Transverse speed of sound, longitudinal speed of sound, shear modulus and bulk modulus of crystals that contain nickel

The table lists the transverse speed of sound, longitudinal speed of sound, shear modulus and bulk modulus of 13 crystals that contain nickel. All values were calculated with PET-OMat-S in UPET.

```
crystal      structure  transverse speed of sound (km/s)  longitudinal speed of sound (km/s)  shear modulus (GPa)  bulk modulus (GPa)
HfMnNi2O6           R3                               3.4                                 6.2                 79.4                 164
Ni3RhRu             Cm                               3.1                                 5.9                102.6                 224
Co4Ni3Cu         P-4m2                               3.1                                 5.7                 86.6                 180
Co2NiRuSi8        C2/m                               3.1                                 6.5                 47.6                 155
Fe2Ni2PdIr3       Pmm2                               2.7                                 4.7                107.8                 171
FeCoNiPt          P2/m                               2.7                                 5.0                 89.6                 193
Zn4Ni5Si        P4/mmm                               2.6                                 5.3                 56.6                 149
Al2NiCu2Rh3       Fmm2                               2.5                                 5.4                 55.3                 177
ZrNbNi2Si4        Pmmm                               2.2                                 5.5                 29.7                 144
NiPtSiGe          Pmm2                               2.1                                 4.5                 45.3                 149
CdNiSn2          P-3m1                               1.9                                 3.6                 28.4                  64
TiNiGePb        Pmn2_1                               1.8                                 3.5                 29.1                  65
Al4NiAg3            R3                               1.3                                 4.3                 11.6                 102
```

- The longitudinal speed of sound is highest for Co2NiRuSi8 (6.5 km/s) and lowest for TiNiGePb (3.5 km/s).
- There is a clear tendency here. Where the longitudinal speed of sound is higher, the transverse speed of sound is usually higher too.
- ZrNbNi2Si4 and Fe2Ni2PdIr3 are an exception. ZrNbNi2Si4 has a higher longitudinal speed of sound than Fe2Ni2PdIr3 (5.5 km/s and 4.7 km/s), but a lower transverse speed of sound (2.2 km/s and 2.7 km/s).
- In the table, 3 crystals contain cobalt. Their mean longitudinal speed of sound is 5.7 km/s, compared with 4.9 km/s for the rest.